The table lists formation energy, volume per atom and median optical transition energy for 7 crystals that contain tungsten. We compute every value with r2SCAN, running VASP.

```
crystal          formation energy (eV/atom)  volume per atom (Å³)  median optical transition energy (eV)
CaWO4 (I4_1/a)                        -2.87                 13.09                                    8.8
Mn3WO6 (R-3)                          -2.15                 11.85                                    5.2
WO3 (P4/ncc)                          -2.31                 13.59                                    5.1
W3MoO12 (I4mm)                        -2.25                 14.04                                    4.8
CaWS4 (I4_1/a)                        -1.07                 24.45                                    4.1
CaWSe4 (I4_1/a)                       -0.83                 28.22                                    3.3
WSi2 (P6_222)                         -0.23                 13.31                                    3.3
```

When the median optical transition energy goes up, the formation energy mostly goes down. Compare Mn3WO6 with WO3. With 5.2 eV against 5.1 eV, Mn3WO6 has the higher median optical transition energy, yet its formation energy of -2.15 eV/atom comes out higher than the -2.31 eV/atom we find for WO3. Among these crystals, 4 contain oxygen. Their median optical transition energy averages 6.0 eV, compared with 3.6 eV for the others. In the series CaWO4 8.8 eV, CaWS4 4.1 eV, CaWSe4 3.3 eV, one element moves down its group, and the median optical transition energy drops at every step.